A worked example: maximum atomic spin moment and lattice parameter a in crystals of space group P4_2nm that contain fluorine

We calculated the maximum atomic spin moment and lattice parameter a of 12 crystals of space group P4_2nm that contain fluorine with PBE+U, running the calculations in VASP. The table gathers the results. The mean atomic mass was not calculated in the usual sense. You can get it from the formula alone.

```
crystal   mean atomic mass (u)  max. spin moment of an atom (μB)  a (Å)
VFeAgF6                     37                              3.79  5.055
MnNiCuF6                    32                              4.60  4.768
CoNiCuF6                    33                              2.78  4.679
NaVPtF6                     43                              1.84  5.002
LiVZnF6                     26                              1.90  4.741
LiMnPdF6                    31                              4.59  4.762
CoNiAgF6                    38                              2.92  4.832
FeNiAgF6                    37                              4.40  5.011
CrFeAgF6                    37                              3.79  5.044
ZnCoNiF6                    33                              2.79  4.752
TlCoRhF6                    53                              2.79  5.264
LiVFeF6                     25                              3.79  4.749
```

Scanning the lattice parameter a column, you will find the largest value for TlCoRhF6, at 5.264 Å, and the smallest for CoNiCuF6, at 4.679 Å. There is a tendency here, though not a strict law. A larger lattice parameter a generally goes with a higher mean atomic mass.

VFeAgF6 and NaVPtF6 run against this tendency. VFeAgF6 has the larger lattice parameter a of the two (5.055 Å and 5.002 Å), while its mean atomic mass is lower (37 u and 43 u). Averaged over the 3 crystals that contain lithium, the lattice parameter a is 4.751 Å, compared with 4.934 Å for the remaining crystals.